# Computed minimum direct gap and electron affinity for films with (110) faces

Calculations with HSE06 in VASP 6.6.1 supply the minimum direct gap and electron affinity of 11 films with (110) faces, which the following table sets side by side. Before these calculations, PBEsol relaxes the crystal structures.

| crystal | crystal structure | film | minimum direct gap (eV) | electron affinity (eV) |
|---|---|---|---|---|
| LiAlH4(110) | P-43m | 14.2 Å | 5.15 | 3.0 |
| BN(110) | zinc blende | 7.6 Å | 4.57 | 3.6 |
| GaCuSe2(110) | I-42d | 4.0 Å | 2.85 | 3.4 |
| ZnTe(110) | zinc blende | 17.2 Å | 2.55 | 3.1 |
| CaH2(110) | fluorite | 5.7 Å | 2.50 | 1.2 |
| InAlN2(110) | I-42d | 6.6 Å | 2.47 | 3.9 |
| In2IBr(110) | Amm2 | 9.8 Å | 1.97 | 3.2 |
| AlN(110) | rock salt | 7.2 Å | 1.91 | 3.4 |
| AlSb(110) | zinc blende | 13.1 Å | 1.88 | 4.0 |
| InAs(110) | – | 11 Å, As at the surface | 1.31 | 3.9 |
| HgS(110) | zinc blende | 18.7 Å | 0.98 | 5.0 |

No crystal here has a minimum direct gap above that of LiAlH4(110), 5.15 eV, and none falls below that of HgS(110), 0.98 eV. The table shows an opposing tendency: a larger electron affinity usually goes with a smaller minimum direct gap.

Compare BN(110) with CaH2(110). The electron affinity is larger for BN(110), 3.6 eV against 1.2 eV, and still the minimum direct gap of BN(110) is larger: 4.57 eV against 2.50 eV. Compare InAlN2(110) with AlN(110) and the rule fails again. The electron affinity is larger for InAlN2(110), 3.9 eV rather than 3.4 eV. The minimum direct gap, however, is larger for InAlN2(110): 2.47 eV, where AlN(110) has 1.91 eV.